### Mean nearest-neighbour distance, minimum direct gap and formation energy of crystals that contain aluminium

Below are the mean nearest-neighbour distance, minimum direct gap and formation energy of 9 crystals that contain aluminium. They come from LDA calculations in SIESTA.

| crystal | structure | mean nearest-neighbour distance (Å) | minimum direct gap (eV) | formation energy (eV/atom) |
|---|---|---|---|---|
| BaHfAl2O6 | P4/mmm | 1.97 | 2.49 | -3.417 |
| NbAlO4 | C2/m | 1.85 | 3.70 | -3.230 |
| YSc2AlN4 | P1 | 2.10 | 0.37 | -2.171 |
| YAlN2 | P3m1 | 1.97 | 2.58 | -1.737 |
| Al2Ga5InSe8 | P3m1 | 2.47 | 0.82 | -0.594 |
| Ga3AlAs4 | Cm | 2.44 | 0.68 | -0.361 |
| AlIn3As2P2 | C2 | 2.45 | 0.73 | -0.292 |
| AlGaCu2Te4 | I-4 | 2.57 | 0.78 | -0.187 |
| Al4InSb5 | Cm | 2.66 | 1.10 | -0.141 |

Al4InSb5 has the largest mean nearest-neighbour distance, 2.66 Å. NbAlO4 has the smallest mean nearest-neighbour distance, 1.85 Å. Formation energy and mean nearest-neighbour distance mostly rise together. A higher formation energy usually comes with a larger mean nearest-neighbour distance. NbAlO4 and BaHfAl2O6 go against this trend. The formation energy of NbAlO4 is higher (-3.230 eV/atom against -3.417 eV/atom). Yet its mean nearest-neighbour distance is smaller: 1.85 Å against 1.97 Å.